The table lists the minimum direct gaps of 6 crystals that contain hafnium, calculated with rSCAN in Quantum ESPRESSO. Prior to these calculations, the structures were relaxed with PBEsol. The mean atomic mass column was determined from the composition alone and did not depend on the calculations.

| crystal | minimum direct gap (eV) | mean atomic mass (u) |
|---|---|---|
| K2HfF6 (C2/c) | 6.9 | 41 |
| Li8HfO6 (R-3) | 6.1 | 22 |
| ZrHfSi2O8 (Pm) | 5.6 | 38 |
| Sr2ZrHfO6 (Amm2) | 4.3 | 54 |
| Y2Hf2O7 (Fd-3m) | 3.5 | 59 |
| Sr2HfTiO6 (Amm2) | 3.4 | 50 |

Among these crystals, the minimum direct gap reached its maximum of 6.9 eV for K2HfF6 and its minimum of 3.4 eV for Sr2HfTiO6. The minimum direct gap tended to be smaller where the mean atomic mass was higher, with some exceptions. The trend was broken by K2HfF6 and Li8HfO6: although the mean atomic mass was higher for K2HfF6 (41 u) than for Li8HfO6 (22 u), the minimum direct gap of K2HfF6 was larger, at 6.9 eV against 6.1 eV.